The density, formation energy and mean nearest-neighbour distance of 16 crystals that contain silicon were calculated with optB88-vdW, using CP2K, and are given in the table. The mean atomic mass is fixed by the formula and is not a result of the runs.

| crystal | structure | density (g/cm³) | formation energy (eV/atom) | mean atomic mass (u) | mean nearest-neighbour distance (Å) |
|---|---|---|---|---|---|
| WMoSi3Ge | Cm | 8.42 | −0.08 | 72.8 | 2.6203 |
| W2MoSi5Ge | Cm | 8.82 | −0.11 | 75.2 | 2.6174 |
| SiGeSn2 | Pmm2 | 4.80 | 0.13 | 84.5 | 2.6027 |
| Ta3Nb2Si5 | Immm | 8.40 | −0.07 | 86.9 | 2.5782 |
| Ca3LaSi8 | P-4m2 | 3.12 | −0.41 | 40.3 | 2.5720 |
| AuSi4 | Ccce | 6.07 | 0.39 | 61.9 | 2.4724 |
| Si4Ge3Sn | P3m1 | 3.96 | 0.10 | 56.1 | 2.4500 |
| Zr6AlSiC4 | P-6m2 | 5.77 | −0.91 | 54.2 | 2.4028 |
| Ta3Nb2Si3C2 | Imm2 | 9.39 | −0.16 | 83.7 | 2.3475 |
| NbAlSiC | R3m | 4.90 | −0.20 | 40.0 | 2.2634 |
| TaSi5Ge4C2 | Pm | 5.19 | 0.28 | 53.0 | 2.1521 |
| Si3Pb2C5 | P3m1 | 6.85 | 0.71 | 55.9 | 1.9773 |
| SiGe7C8 | P3m1 | 4.94 | 0.68 | 39.5 | 1.9069 |
| CdSiN2 | P3m1 | 5.60 | −0.21 | 42.1 | 1.8448 |
| Si3Ge2C5 | R3m | 3.89 | 0.47 | 29.0 | 1.8255 |
| TaSi2C3 | Cm | 6.03 | 0.55 | 45.5 | 1.8032 |

Of all entries, WMoSi3Ge has the largest mean nearest-neighbour distance, 2.6203 Å, and TaSi2C3 the smallest mean nearest-neighbour distance, 1.8032 Å. A larger mean nearest-neighbour distance generally goes with a higher mean atomic mass here, though not in every case. Compare Ca3LaSi8 and Si3Pb2C5. Ca3LaSi8 has a larger mean nearest-neighbour distance (2.5720 Å vs 1.9773 Å), but its mean atomic mass is lower: 40.3 u vs 55.9 u. Similar mean nearest-neighbour distance, different mean atomic mass: Ta3Nb2Si5 at 2.5782 Å and 86.9 u, Ca3LaSi8 at 2.5720 Å and 40.3 u.